Calculated distance to the site's neighbours, substitution energy and change in volume per atom of nickel-doped crystals

The table below lists the distance to the site's neighbours, substitution energy and change in volume per atom of 14 nickel-doped crystals, all calculated with PET-OMat-S in UPET.

| crystal | crystal structure | defect | mean distance to neighbours (Å) | substitution energy (eV) | change in volume (%) |
|---|---|---|---|---|---|
| ZnAl2 | P-3m1 | Ni-doped, −3% biaxial strain in the (0001) plane, cell of 27 atoms | 2.7212 | −0.770 | −2.1 |
| ZnAl3 | Cu3Au type | Ni-doped, cell of 32 atoms | 2.7529 | −0.759 | −2.1 |
| ThAl2 | cubic Laves | Ni-doped, cell of 24 atoms | 2.7252 | −0.302 | −1.8 |
| Fe3Ge | Cu3Au type | Ni-doped, cell of 32 atoms | 2.5648 | −0.058 | −0.2 |
| PdSe2 | Pa-3 | Ni-doped, cell of 24 atoms | 2.4917 | 0.157 | −2.2 |
| VPt3 | Cu3Au type | Ni-doped, cell of 32 atoms | 2.7185 | 0.245 | −0.9 |
| CoP | Pnma | Ni-doped, cell of 32 atoms | 2.4579 | 0.463 | 0.4 |
| Zr2Rh | I4/mcm | Ni-doped, cell of 24 atoms | 2.7661 | 0.633 | −1.1 |
| TaAlCoRu | P4mm | Ni-doped, cell of 32 atoms | 2.8151 | 0.863 | −0.6 |
| CuBr | zinc blende | Ni-doped, cell of 32 atoms | 2.4334 | 0.880 | −0.4 |
| Ge | P4_32_12 | Ni-doped, cell of 48 atoms | 2.3555 | 1.019 | −0.5 |
| V5S4 | I4/m | Ni-doped, cell of 27 atoms | 2.4828 | 1.123 | 0.2 |
| MnB2 | P6/mmm | Ni-doped, cell of 24 atoms | 2.2703 | 1.695 | 0.2 |
| HfN | rock salt | Ni-doped, cell of 32 atoms | 2.3127 | 3.028 | 0.1 |

The substitution energy and the change in volume per atom broadly rise together: the crystals with a higher substitution energy are, for the most part, those with a larger change in volume per atom. Compare Ni-doped Zr2Rh with Ni-doped Fe3Ge: Ni-doped Zr2Rh has the higher substitution energy, 0.633 eV as against −0.058 eV, and yet its change in volume per atom (−1.1 %) is smaller than that of Ni-doped Fe3Ge (−0.2 %). No crystal in the table exceeds the substitution energy of Ni-doped HfN, which is 3.028 eV, and none falls below that of Ni-doped ZnAl2, which is −0.770 eV.

The defects are neutral, and their energies are for atoms exchanged with the pure elements.